## Calculated band gaps for a set of crystals that contain sulfur

Here we give the band gaps for 9 crystals that contain sulfur. These are calculated values, obtained with TM in VASP 6.6.1. All calculations start from structures previously relaxed with r2SCAN+D3(BJ). Mean atomic masses were not computed in this study but derived from the formulas.

```
crystal	structure	band gap (eV)	mean atomic mass (u)
GeSeS	Pc	1.74	61.2
GeSn3Se4S4	P1	1.71	72.7
Ge3SnSe4S4	P1	1.70	65.1
SnS2	P6_3mc	1.41	60.9
SnS2	R-3m	1.23	60.9
HfS2	CdI2 type	1.12	80.9
TaS2	P6_3/mmc	0.00	81.7
TaS2	R-3m	0.00	81.7
Zr4Te5S3	Cm	0.00	91.6
```

On the whole, the higher the mean atomic mass, the smaller the band gap. GeSn3Se4S4 goes against the trend when set beside SnS2 (R-3m). Its mean atomic mass is higher, 72.7 u against 60.9 u, while its band gap is larger, 1.71 eV against 1.23 eV. Averaged over the 3 crystals that contain selenium, the band gap is 1.72 eV. For the remaining crystals the mean is 0.63 eV.